### Sheets that contain bismuth: calculated electron affinity, ionisation energy and band gap

The table lists the electron affinity, ionisation energy and band gap of 8 sheets that contain bismuth. We calculate all values with LAK in VASP 6.6.1. Before computing these values, we optimize the structures with PBEsol.

```
crystal      electron affinity (eV)  ionisation energy (eV)  band gap (eV)
BiBr3                         3.900                     7.5           3.63
InBiBr6                       3.814                     7.4           3.64
NaAgBi2Cl8                    4.413                     6.5           2.11
BiSbI6                        3.608                     6.3           2.66
Bi4Sb2S9                      4.871                     6.2           1.31
Bi4Sb2Te4S5                   4.479                     5.5           1.00
HgBiSeS2                      4.112                     5.2           1.07
Bi4Sb2Te9                     3.994                     5.1           1.11
```

Of all entries, BiBr3 shows the highest ionisation energy, at 7.5 eV, while Bi4Sb2Te9 shows the lowest ionisation energy, at 5.1 eV. A larger band gap mostly goes with a higher ionisation energy in this set. One exception is Bi4Sb2Te9: its band gap is larger than that of Bi4Sb2Te4S5 (1.11 eV against 1.00 eV), yet its ionisation energy is lower (5.1 eV against 5.5 eV). Averaged over the 3 crystals that contain sulfur, the ionisation energy is 5.6 eV. The other crystals give a mean of 6.6 eV.